Crystals that contain iron: computed transverse speed of sound, shear modulus and bulk modulus

The following table holds the transverse speed of sound, shear modulus and bulk modulus of 20 crystals that contain iron. All values come from calculations with MACE-MPA-0 in MACE.

| crystal | transverse speed of sound (km/s) | shear modulus (GPa) | bulk modulus (GPa) |
|---|---|---|---|
| Fe6CoNiB8 (C2) | 4.607 | 152 | 249.13 |
| FeCoB2 (Cc) | 4.533 | 150 | 259.94 |
| Fe3NiB4 (Imm2) | 4.426 | 141 | 241.47 |
| FeCo3B4 (Cm) | 4.192 | 128 | 245.94 |
| FeNiB (Amm2) | 3.787 | 111 | 224.66 |
| GaFe3Co4 (P4/mmm) | 3.557 | 106 | 205.30 |
| MnFe2Ni6Pt3 (Pmm2) | 2.830 | 97 | 206.23 |
| TaFeO4 (P2_1/c) | 3.584 | 93 | 187.23 |
| Mn5Fe3Co4 (Pmmm) | 3.155 | 85 | 110.47 |
| Fe5Ni4Pt (Pmmm) | 2.910 | 83 | 183.97 |
| Fe3Co2Ni (Cmmm) | 3.133 | 80 | 192.89 |
| Fe4Ni (R-3m) | 3.105 | 77 | 169.97 |
| FeCoPt (C2/m) | 2.403 | 75 | 200.51 |
| MnFeNi (Fmm2) | 3.012 | 75 | 111.74 |
| FeCo2Pt (Pmm2) | 2.368 | 68 | 192.25 |
| Fe2Co4SiPb (R-3m) | 2.601 | 64 | 172.87 |
| FeTeS (P2_1/c) | 2.824 | 58 | 92.64 |
| Fe5CuRh4 (P4/m) | 2.258 | 47 | 185.43 |
| Sc3Zr3FeTe2 (Amm2) | 2.434 | 37 | 75.01 |
| Cr2FeTe4 (spinel) | 1.747 | 19 | 42.27 |

Crystals with a higher bulk modulus mostly have a higher shear modulus as well. A comparison of FeCo2Pt and Mn5Fe3Co4 runs against this tendency. FeCo2Pt has the higher bulk modulus of the two (192.25 GPa against 110.47 GPa), while its shear modulus (68 GPa) is lower than that of Mn5Fe3Co4 (85 GPa). Averaging over the 3 crystals that contain tellurium, we obtain a bulk modulus of 69.97 GPa. The remaining crystals average 196.47 GPa.